This table covers 10 films with (11-20) faces. Its columns show the electron affinity, minimum direct gap and ionisation energy. Each value is the result of a calculation with PBE+D3, done in CP2K. The atom positions and cell shapes come from an earlier relaxation with PBEsol.

```json
[
  {"crystal": "LaAgO2(11-20)", "crystal structure": "R-3m", "film": "7.6 Å", "electron affinity (eV)": 1.68, "minimum direct gap (eV)": 2.82, "ionisation energy (eV)": 4.19},
  {"crystal": "ZnS(11-20)", "crystal structure": "R3m", "film": "5.7 Å", "electron affinity (eV)": 3.20, "minimum direct gap (eV)": 2.79, "ionisation energy (eV)": 5.99},
  {"crystal": "Zn2SeS(11-20)", "crystal structure": "P3m1", "film": "7.8 Å", "electron affinity (eV)": 3.50, "minimum direct gap (eV)": 2.48, "ionisation energy (eV)": 5.98},
  {"crystal": "Cd2TeSe(11-20)", "crystal structure": "R3m", "film": "4.5 Å", "electron affinity (eV)": 3.49, "minimum direct gap (eV)": 2.05, "ionisation energy (eV)": 5.53},
  {"crystal": "Mg2ZnS3(11-20)", "crystal structure": "P-3m1", "film": "3.6 Å", "electron affinity (eV)": 3.52, "minimum direct gap (eV)": 2.03, "ionisation energy (eV)": 5.55},
  {"crystal": "SiGe2Sn(11-20)", "crystal structure": "R3m", "film": "4.1 Å, H-capped", "electron affinity (eV)": 3.08, "minimum direct gap (eV)": 2.00, "ionisation energy (eV)": 4.97},
  {"crystal": "Hg2SeS(11-20)", "crystal structure": "P3m1", "film": "6.4 Å", "electron affinity (eV)": 4.37, "minimum direct gap (eV)": 1.30, "ionisation energy (eV)": 5.66},
  {"crystal": "Al2SbAs(11-20)", "crystal structure": "P3m1", "film": "6.3 Å", "electron affinity (eV)": 4.59, "minimum direct gap (eV)": 0.85, "ionisation energy (eV)": 5.12},
  {"crystal": "Al2InP3(11-20)", "crystal structure": "P3m1", "film": "5.9 Å", "electron affinity (eV)": 5.08, "minimum direct gap (eV)": 0.61, "ionisation energy (eV)": 5.64},
  {"crystal": "MgGeAsP(11-20)", "crystal structure": "R3m", "film": "8.0 Å", "electron affinity (eV)": 4.54, "minimum direct gap (eV)": 0.45, "ionisation energy (eV)": 4.95}
]
```

Knowing the minimum direct gap of a crystal in this table tells you little about its ionisation energy. ZnS(11-20) has the highest ionisation energy in the table, at 5.99 eV. LaAgO2(11-20) has the lowest, at 4.19 eV. Group the crystals by whether they contain sulfur. The 4 that do have a mean ionisation energy of 5.79 eV. The others have 5.07 eV. By minimum direct gap, LaAgO2(11-20) and ZnS(11-20) are almost twins, at 2.82 eV and 2.79 eV. By ionisation energy they are not. It is 4.19 eV for LaAgO2(11-20) and 5.99 eV for ZnS(11-20).